We have now calculated the band gaps for 14 crystals of space group Cm, using GLLB-SC in GPAW, and the results are collected in the table. The crystal structures were relaxed beforehand with PBE. The mean atomic mass is not a calculated result. It follows directly from the formula.

```
crystal	band gap (eV)	mean atomic mass (u)
Al5GaN6	5.547	24
Ta2O5	5.437	63
Al2GaN3	4.952	28
MgZn2O3	3.540	34
GaInO3	2.741	47
Al2AsP	2.619	40
Zn3BeTe4	2.430	89
Al2Ga2AsP3	2.126	45
Cd4SeS3	1.967	78
Zn3Te2S	1.192	81
Ge2TeS	1.187	76
ZnCdHg2S4	1.089	88
Cd3HgSe2S2	1.044	95
Ge6Sn3Te3Se2S4	0.764	81
```

- The band gap ranges from 0.764 eV for Ge6Sn3Te3Se2S4 up to 5.547 eV for Al5GaN6.
- On the whole, the mean atomic mass goes down as the band gap goes up, although some crystals may not fit the trend.
- Compare Zn3BeTe4 with Ge2TeS. The band gap is larger for Zn3BeTe4 (2.430 eV against 1.187 eV), but the mean atomic mass of Zn3BeTe4 is higher (89 u against 76 u).
- Averaged over the 6 crystals that contain sulfur, the band gap is 1.207 eV. The other crystals average 3.674 eV.